The table below lists the maximum gap near the Fermi level and maximum atomic spin moment of 7 point defects in crystals that contain arsenic, all calculated with HSE06 in the unnamed plane-wave code. We took structures that had already been relaxed with r2SCAN.

| crystal | crystal structure | defect | max. gap near the Fermi level (eV) | max. spin moment of an atom (μB) |
|---|---|---|---|---|
| CuPbAsO4 | P-1 | Cu-on-Pb antisite, cell of 28 atoms | 2.34 | 0.76 |
| Al2AsP | P3m1 | Al vacancy (site 5 of 6), cell of 47 atoms | 1.20 | 0.17 |
| Al5In2As4P3 | R3m | Sn-doped, cell of 42 atoms | 1.16 | 0.17 |
| Ba2ZnAsN | P2_1/m | N interstitial, cell of 31 atoms | 1.16 | 0.22 |
| Al4Ga3AsP6 | R3m | Al vacancy (site 4 of 4), cell of 41 atoms | 0.93 | 0.40 |
| AlGa2InAs4 | P-4m2 | Cd-doped, cell of 32 atoms | 0.83 | 0.10 |
| CdSiAs2 | I-42d | Au-doped, cell of 40 atoms | 0.82 | 0.16 |

At the top of the range, the maximum gap near the Fermi level of the Cu-on-Pb antisite in CuPbAsO4 is largest, at 2.34 eV. At the bottom sits Au-doped CdSiAs2, with 0.82 eV. The maximum gap near the Fermi level and the maximum atomic spin moment follow each other fairly well. A larger maximum gap near the Fermi level usually means a larger maximum atomic spin moment. Compare the Al vacancy in Al2AsP with the Al vacancy in Al4Ga3AsP6: the maximum gap near the Fermi level is larger for the Al vacancy in Al2AsP (1.20 eV against 0.93 eV), while the maximum atomic spin moment is smaller (0.17 μB against 0.40 μB).